Each row is one of 9 films that contain boron, and the columns give the mean nearest-neighbour distance and surface energy. The numbers are calculated, using PET-OMat-S as implemented in UPET.

```
crystal	crystal structure	film	mean nearest-neighbour distance (Å)	surface energy (J/m²)
YB2C2(101)	P4/mbm	7.3 Å	1.692	1.83
FeB4(010)	Pnnm	5.3 Å	1.737	3.87
AlBSbN(11-20)	R3m	5.1 Å	1.773	0.56
LaNiBN(100)	P4/nmm	5.6 Å	1.850	1.41
BP(10-10)	wurtzite	11.0 Å	1.928	1.57
FeNiB2(100)	Pmn2_1	9.2 Å	1.937	2.80
FeCoB(010)	Ima2	5.0 Å	1.995	3.18
Ni2B(101)	I4/mcm	8.0 Å	2.044	2.27
AlB4As5(11-20)	R3m	5.3 Å	2.088	1.00
```

In this table there is no clear connection between the mean nearest-neighbour distance and the surface energy. The mean nearest-neighbour distance is largest for AlB4As5(11-20) (2.088 Å) and smallest for YB2C2(101) (1.692 Å).